# Computed values of band gap, effective electron mass and effective hole mass: crystals that contain tin

This table contains calculated band gap, effective electron mass and effective hole mass for 6 crystals that contain tin. Method: PBE. Program: CP2K. Structures: relaxed with PBEsol prior to the calculations reported here.

```
crystal               band gap (eV)  electron mass (mₑ)  hole mass (mₑ)
SnSiO4 (C2/m)                 2.109                0.28           1.595
Ba3Zr2SnO9 (P4/mmm)           2.587                0.43           1.178
SnPbBi2O6 (Pmm2)              0.754                0.54           1.018
WSnO5 (Pmn2_1)                0.713                0.65           2.595
Si3SnO8 (C2)                  3.638                0.77           3.458
Zr6SnPbO8F12 (F-43m)          2.449                1.08           0.857
```

A relation between effective electron mass and band gap cannot be made out from these values. WSnO5 has the smallest band gap in the table, at 0.713 eV. The largest band gap, 3.638 eV, is found for Si3SnO8.